Below you'll find density of states near the Fermi level and maximum atomic spin moment of 6 crystals that contain antimony, as calculated with rSCAN in VASP. Before these runs, all structures were relaxed with PBEsol.

| crystal | DOS within 0.2 eV of the Fermi level (states/eV per atom) | max. spin moment of an atom (μB) |
|---|---|---|
| EuAuSb (P6_3/mmc) | 0.641 | 6.531 |
| Fe2Sb2P3Cl3 (Pmm2) | 0.500 | 3.245 |
| CrSb (NiAs type) | 0.406 | 3.148 |
| Fe3NiSb4 (P2/m) | 0.780 | 2.125 |
| CaTiCd4Sb4 (P2/m) | 0.132 | 1.427 |
| EuAgSb (P6_3/mmc) | 1.043 | 6.539 |

Crystals with a larger maximum atomic spin moment mostly have a higher density of states near the Fermi level as well, though not in every case. Compare Fe2Sb2P3Cl3 with Fe3NiSb4: Fe2Sb2P3Cl3 has the larger maximum atomic spin moment, 3.245 μB against 2.125 μB, while its density of states near the Fermi level of 0.500 states/eV per atom is lower than the 0.780 states/eV per atom of Fe3NiSb4.